Calculated surface energy and mean nearest-neighbour distance of films with (110) faces that contain arsenic

We calculated the surface energy and mean nearest-neighbour distance of 13 films with (110) faces that contain arsenic with PET-MAD-S 1.6, using UPET 0.3.1, and the results are listed below.

```
crystal          crystal structure    film  surface energy (J/m²)  mean nearest-neighbour distance (Å)
BAs(110)               zinc blende  13.5 Å                   1.60                                2.045
BSi2As(110)                  I-42d   3.6 Å                   1.24                                1.995
AlBAs2(110)                   C2/m  10.5 Å                   0.97                                2.072
GaB2As3(110)                Cmc2_1  10.7 Å                   0.93                                2.114
AlAs(110)              zinc blende   8.0 Å                   0.83                                2.431
PdAsSe(110)                  P2_13   8.6 Å                   0.79                                2.421
BeSnAs2(110)                 I-42d   4.0 Å                   0.71                                2.294
GaAs(110)              zinc blende   8.2 Å                   0.67                                2.435
Ga2AsN(110)                   C2/m   3.4 Å                   0.64                                1.862
Ga3AsP2(110)                Cmc2_1   3.8 Å                   0.60                                2.309
CdGeAs2(110)                 I-42d   8.6 Å                   0.59                                2.462
Na2Mg2SbAs(110)               Pmma   9.0 Å                   0.59                                2.770
InAs(110)              zinc blende  10.9 Å                   0.57                                2.626
```

On the whole, a higher surface energy goes with a smaller mean nearest-neighbour distance in this table. Expect some exceptions. An example that breaks the pattern: GaB2As3(110) (surface energy 0.93 J/m², mean nearest-neighbour distance 2.114 Å) and Ga2AsN(110) (surface energy 0.64 J/m², mean nearest-neighbour distance 1.862 Å). Although the surface energy of GaB2As3(110) is higher, its mean nearest-neighbour distance is larger.

We see the same kind of exception with AlAs(110) and BeSnAs2(110). With 0.83 J/m², AlAs(110) has a higher surface energy than BeSnAs2(110) at 0.71 J/m², but AlAs(110) has a mean nearest-neighbour distance of 2.431 Å, which is larger than the 2.294 Å found for BeSnAs2(110). The largest mean nearest-neighbour distance in the table belongs to Na2Mg2SbAs(110) (2.770 Å). The smallest mean nearest-neighbour distance belongs to Ga2AsN(110) (1.862 Å).